The 11 crystals of three elements in this table are compared by Fermi velocity and density of states near the Fermi level. The calculations used PBEsol and were run in Elk. The structures used here come from an earlier relaxation with PBE. The mean atomic masses are determined by the formulas, not by the calculations.

```
crystal,structure,mean Fermi velocity (×10⁵ m/s),mean atomic mass (u),DOS within 0.2 eV of the Fermi level (states/eV per atom)
Al2CoCu,Heusler,5.4,44.1,0.532
ScInCu2,Heusler,6.1,71.7,0.386
AuPt2Sn,Heusler,8.7,176.5,0.464
VMoC2,P4/mmm,5.3,42.7,0.566
ZrHfC2,R-3m,5.8,73.4,0.152
TaWSi2,P4/mmm,5.6,105.2,0.686
MgAlAu,half-Heusler,10.1,82.8,0.409
TaWGe2,P4/mmm,4.7,127.5,0.796
Ti2CN,R-3m,5.9,30.4,0.336
TiAlRu2,Heusler,3.3,69.2,0.905
Pt2SiGe,P4/mmm,6.5,122.7,0.496
```

TiAlRu2 has the highest density of states near the Fermi level in the table (0.905 states/eV per atom). The lowest density of states near the Fermi level is found for ZrHfC2 (0.152 states/eV per atom). In most of the table, where the density of states near the Fermi level is higher, the Fermi velocity is lower.

The tendency does not hold for AuPt2Sn and ZrHfC2. The density of states near the Fermi level of AuPt2Sn, 0.464 states/eV per atom, is higher than that of ZrHfC2, 0.152 states/eV per atom, but its Fermi velocity, 8.7 ×10⁵ m/s, is higher than the 5.8 ×10⁵ m/s of ZrHfC2. Another exception is MgAlAu. Its density of states near the Fermi level of 0.409 states/eV per atom is higher than the 0.336 states/eV per atom of Ti2CN, yet its Fermi velocity, 10.1 ×10⁵ m/s, is higher than that of Ti2CN (5.9 ×10⁵ m/s). Of the crystals in the table, 3 contain carbon. Their mean density of states near the Fermi level is 0.351 states/eV per atom, against 0.584 states/eV per atom for the remaining crystals.